Table of band gaps for crystals of four elements

This table gives calculated values of the band gaps for 8 crystals of four elements, obtained with WC in GPAW. The structures were not relaxed with the method used here but were obtained earlier with r2SCAN. The mean atomic mass is obtained from the formula alone and is not an outcome of the calculations.

| crystal | structure | mean atomic mass (u) | band gap (eV) |
|---|---|---|---|
| Tl3AsSe2S | Cm | 125 | 0.6 |
| ZnSnPbSe4 | I-4 | 101 | 0.6 |
| Ba2ScTaO6 | Fm-3m | 60 | 3.0 |
| Cs5Rb6NaO12 | Pmm2 | 58 | 1.4 |
| Ga2CdSnO6 | P-6m2 | 47 | 0.0 |
| LaYGa2O6 | R32 | 46 | 3.8 |
| NaLiMg2F6 | Amm2 | 19 | 7.1 |
| Li14P2N6O3 | P-3 | 12 | 3.8 |

There is a general tendency for the band gap to be smaller where the mean atomic mass is higher. Compare Ba2ScTaO6 (mean atomic mass 60 u, band gap 3.0 eV) with Ga2CdSnO6 (mean atomic mass 47 u, band gap 0.0 eV). The mean atomic mass is higher for Ba2ScTaO6, but the band gap is larger, contrary to the tendency. No crystal in the table exceeds the band gap of NaLiMg2F6, which is 7.1 eV, and none falls below that of Ga2CdSnO6, which is 0.0 eV.